### Computed volume per atom and density for elemental crystals

For 12 elemental crystals, we calculated the volume per atom and density. The calculations used revPBE and were carried out in the unnamed code.

| crystal | structure | volume per atom (Å³) | density (g/cm³) |
|---|---|---|---|
| Si | fcc | 14.57 | 3.20 |
| Hf | bcc | 22.83 | 12.98 |
| Tl | Pm-3m | 36.27 | 9.36 |
| Re | fcc | 15.12 | 20.45 |
| Zn | bcc | 15.91 | 6.82 |
| Te | fcc | 28.84 | 7.35 |
| In | bcc | 28.79 | 6.62 |
| Pd | fcc | 15.61 | 11.32 |
| Al | C2/c | 17.94 | 2.50 |
| In | fcc | 28.40 | 6.71 |
| Nb | Fddd | 18.71 | 8.25 |
| P | Pm-3n | 14.87 | 3.46 |

In this table, the volume per atom and the density show no clear relation. The rule behind density is simple. Take the average mass of an atom, in u. Divide it by the volume each atom occupies, in Å³. Multiply by 1.6605, and the answer is in g/cm³.